### Crystals of space group R3m that contain germanium: volume per atom, formation energy and density

The table below lists the volume per atom, formation energy and density of 15 crystals of space group R3m that contain germanium, all calculated with r2SCAN in the unnamed code.

<table>
<tr><th>crystal</th><th>volume per atom (Å³)</th><th>formation energy (eV/atom)</th><th>density (g/cm³)</th></tr>
<tr><td>CdGeAsP</td><td>24.53</td><td>0.04</td><td>4.92</td></tr>
<tr><td>CdGeSbP</td><td>27.36</td><td>0.18</td><td>5.13</td></tr>
<tr><td>Ge5Sn3</td><td>27.44</td><td>0.09</td><td>5.44</td></tr>
<tr><td>ZrHf2GeO8</td><td>10.41</td><td>−3.02</td><td>8.63</td></tr>
<tr><td>Si5Ge3</td><td>21.03</td><td>0.01</td><td>3.54</td></tr>
<tr><td>GeSn4Te2S3</td><td>27.09</td><td>−0.26</td><td>5.51</td></tr>
<tr><td>WMoGe</td><td>15.88</td><td>0.35</td><td>12.29</td></tr>
<tr><td>Al4GeC2</td><td>14.34</td><td>0.10</td><td>3.38</td></tr>
<tr><td>CdGeBiP</td><td>25.65</td><td>0.10</td><td>6.88</td></tr>
<tr><td>Si7Ge3</td><td>20.84</td><td>0.01</td><td>3.30</td></tr>
<tr><td>Si2GeSn</td><td>24.15</td><td>0.12</td><td>4.25</td></tr>
<tr><td>Zr2Si3Ge3C2</td><td>17.90</td><td>0.17</td><td>4.72</td></tr>
<tr><td>GeSnC3</td><td>12.57</td><td>1.01</td><td>6.01</td></tr>
<tr><td>Ge11Pb3</td><td>26.62</td><td>0.16</td><td>6.33</td></tr>
<tr><td>Cu3AgGe4P4S4</td><td>19.42</td><td>−0.25</td><td>4.49</td></tr>
</table>

Looking down the formation energy column, the largest value belongs to GeSnC3 (1.01 eV/atom) and the smallest to ZrHf2GeO8 (−3.02 eV/atom). In this table, the density and the formation energy show no clear relation to each other.